The maximum shift of a host atom, gap between filled and empty levels and defect formation energy in this table come from PBE+D3(BJ) calculations in VASP 6.6.1 and cover 9 point defects in crystals that contain selenium.

| crystal | crystal structure | defect | max. shift of a host atom (Å) | gap between filled and empty levels (eV) | defect formation energy (eV) |
|---|---|---|---|---|---|
| HfSeS | P2/m | Hf interstitial, cell of 25 atoms | 0.11 | 0.000 | -0.995 |
| Mo2TeSe3 | P3m1 | Te interstitial, cell of 25 atoms | 2.82 | 0.000 | 3.733 |
| WMo3Se4S4 | P3m1 | Mo vacancy (site 3 of 3), cell of 35 atoms | 0.19 | 0.000 | 5.757 |
| Sb2SeSI2 | Pmn2_1 | Sb-on-S antisite, cell of 24 atoms | 0.21 | 0.000 | 1.710 |
| Bi4Se3 | R-3m | Se vacancy (3-fold site), +0.8% biaxial strain in the (0001) plane, cell of 27 atoms | 0.18 | 0.071 | 1.394 |
| W4SeS7 | Pm | S vacancy (site 1 of 7), cell of 23 atoms | 0.05 | 0.359 | 3.532 |
| Sn4SeS7 | Pm | S vacancy (site 7 of 7), cell of 23 atoms | 0.69 | 0.428 | 1.664 |
| Sn4Se3S5 | Cm | Se-on-S antisite (site 1 of 5), cell of 24 atoms | 0.02 | 0.568 | 0.288 |
| ZrSnSe2S2 | P3m1 | Zr vacancy, cell of 23 atoms | 1.09 | 0.961 | 6.462 |

Knowing the gap between filled and empty levels of a crystal here tells you little about its maximum shift of a host atom. All defects here are neutral. Their energies refer to exchanging atoms with the pure elements.